Computed surface energy and mean nearest-neighbour distance for films with (0001) faces

PET-MAD-S 1.6+D3(BJ) calculations performed in UPET provide the surface energy and mean nearest-neighbour distance of the 8 films with (0001) faces collected here.

| crystal | crystal structure | film | surface energy (J/m²) | mean nearest-neighbour distance (Å) |
|---|---|---|---|---|
| Si3N4(0001) | P6_3/m | 5.8 Å | 3.12 | 1.65 |
| Sc2O3(0001) | P-3m1 | 5.5 Å | 0.88 | 2.11 |
| Al2O3(0001) | R-3c | 4.4 Å | 2.19 | 1.73 |
| B6P(0001) | R-3m | 7.9 Å | 3.39 | 1.72 |
| Ge3N4(0001) | P6_3/m | 4.6 Å | 2.49 | 1.78 |
| LuF3(0001) | P-3c1 | 6.8 Å | 0.79 | 2.23 |
| MoSn2(0001) | P6_222 | 9.9 Å | 1.39 | 2.80 |
| In2S3(0001) | R-3c | 5.8 Å | 0.49 | 2.45 |

Among these crystals, MoSn2(0001) has the largest mean nearest-neighbour distance (2.80 Å) and Si3N4(0001) the smallest mean nearest-neighbour distance (1.65 Å). Mean nearest-neighbour distance and surface energy are negatively correlated in this set: crystals whose mean nearest-neighbour distance is larger mostly have a lower surface energy. One exception concerns MoSn2(0001) and LuF3(0001). The mean nearest-neighbour distance is larger for MoSn2(0001) (2.80 Å) than for LuF3(0001) (2.23 Å), whereas the surface energy is higher for MoSn2(0001) (1.39 J/m²) than for LuF3(0001) (0.79 J/m²). Although the mean nearest-neighbour distance of Al2O3(0001), 1.73 Å, is almost equal to that of B6P(0001), 1.72 Å, their surface energies differ clearly, at 2.19 J/m² and 3.39 J/m².